Survey of crystals that contain aluminium with respect to mean nearest-neighbour distance, formation energy and density

The following table contains 13 crystals that contain aluminium. For each, the mean nearest-neighbour distance, formation energy and density were computed with PET-OMat-S in UPET.

\begin{tabular}{lrrrr}
\hline
crystal & structure & mean nearest-neighbour distance (Å) & formation energy (eV/atom) & density (g/cm³) \\
\hline
TiNbAl2 & Pmmm & 2.82 & -0.3720 & 4.89 \\
Al7Cu & Fm-3m & 2.81 & -0.0121 & 3.35 \\
KEuAl2Au2 & Cm & 2.80 & -0.3685 & 7.26 \\
AlGa2InSb4 & P-4m2 & 2.72 & -0.1238 & 5.04 \\
Mn2AlAu & P4/mmm & 2.68 & -0.0984 & 9.22 \\
AlAs & NiAs type & 2.65 & -0.2038 & 4.52 \\
YAl8Cu4 & I4/mmm & 2.63 & -0.3226 & 4.67 \\
Ti2Al3IrRu4 & P4mm & 2.61 & -0.7858 & 9.14 \\
AlGaNi2Cu2Ru2 & P4mm & 2.51 & -0.1323 & 9.02 \\
Zr2AlC & P6\_3/mmc & 2.49 & -0.7049 & 5.29 \\
AlGeP & P3m1 & 2.39 & -0.3629 & 3.31 \\
Sc3AlN4 & Imm2 & 2.06 & -1.6637 & 3.54 \\
AlGa5N6 & Cm & 1.94 & -0.6734 & 5.50 \\
\hline
\end{tabular}

The highest density in the table belongs to Mn2AlAu (9.22 g/cm³), the lowest to AlGeP (3.31 g/cm³). For the crystals listed, the density gives no reliable indication of the formation energy. Mn2AlAu and Ti2Al3IrRu4 have nearly the same density (9.22 g/cm³ and 9.14 g/cm³), yet their formation energies differ clearly, at −0.0984 eV/atom and −0.7858 eV/atom.